# Table of shortest interatomic distance and c/a ratio for crystals that contain carbon

The shortest interatomic distance and c/a ratio given here for 12 crystals that contain carbon are results of PBEsol calculations carried out with the unnamed plane-wave code.

```json
[
  {"crystal": "ScAlCO", "structure": "P6_3mc", "shortest distance (Å)": 1.803, "c/a": 3.137},
  {"crystal": "SiC", "structure": "wurtzite", "shortest distance (Å)": 1.883, "c/a": 1.641},
  {"crystal": "AlCr2C", "structure": "P6_3/mmc", "shortest distance (Å)": 1.940, "c/a": 4.481},
  {"crystal": "Cr2GaC", "structure": "P6_3/mmc", "shortest distance (Å)": 1.944, "c/a": 4.373},
  {"crystal": "Cr2GeC", "structure": "P6_3/mmc", "shortest distance (Å)": 1.959, "c/a": 4.103},
  {"crystal": "Ti3AlC2", "structure": "P6_3/mmc", "shortest distance (Å)": 2.059, "c/a": 6.064},
  {"crystal": "Ti2CdC", "structure": "P6_3/mmc", "shortest distance (Å)": 2.094, "c/a": 4.678},
  {"crystal": "Re2C", "structure": "P6_3/mmc", "shortest distance (Å)": 2.148, "c/a": 3.468},
  {"crystal": "Nb2AlC", "structure": "P6_3/mmc", "shortest distance (Å)": 2.168, "c/a": 4.477},
  {"crystal": "Ta2C", "structure": "P-3m1", "shortest distance (Å)": 2.178, "c/a": 1.590},
  {"crystal": "Nb2CS", "structure": "P6_3/mmc", "shortest distance (Å)": 2.190, "c/a": 3.538},
  {"crystal": "Hf2InC", "structure": "P6_3/mmc", "shortest distance (Å)": 2.253, "c/a": 4.470}
]
```

No systematic connection between the shortest interatomic distance and the c/a ratio can be made out from the values listed. The c/a ratio ranges from 1.590 for Ta2C to 6.064 for Ti3AlC2. Ta2C and Nb2CS have nearly the same shortest interatomic distance (2.178 Å and 2.190 Å), but their c/a ratio differs clearly (1.590 and 3.538).